Given: the gap between filled and empty levels and substitution energy of 10 manganese-doped crystals, as calculated with PBE in GPAW 26.7.0.

```
crystal,crystal structure,defect,gap between filled and empty levels (eV),substitution energy (eV)
Cd3SeS2,P3m1,"Mn-doped, cell of 36 atoms",0.25,0.4
FeS2,Pa-3,"Mn-doped, cell of 24 atoms",0.26,0.3
NaCoO2,P6_3/mmc,"Mn-doped, cell of 32 atoms",0.00,-1.1
Ru4Si3Ge,R3,"Mn-doped, cell of 32 atoms",0.00,0.5
Al2Ru,I4/mmm,"Mn-doped, cell of 27 atoms",0.00,1.3
ZnCd2S3,P3m1,"Mn-doped, cell of 24 atoms",0.95,0.5
ZnCdTe2,P3m1,"Mn-doped, cell of 36 atoms",0.62,0.7
Bi3SbTe6,–,"Mn-doped, sheet, cell of 20 atoms",0.00,0.7
SiGe,zinc blende,"Mn-doped, cell of 32 atoms",0.00,1.9
LiH,rock salt,"Mn-doped, cell of 54 atoms",0.90,1.7
```

No clear link between substitution energy and gap between filled and empty levels appears in these data. The 3 crystals that contain cadmium have a mean gap between filled and empty levels of 0.61 eV, the others one of 0.17 eV. Defect energies here are for neutral defects, with atoms exchanged with the pure elements.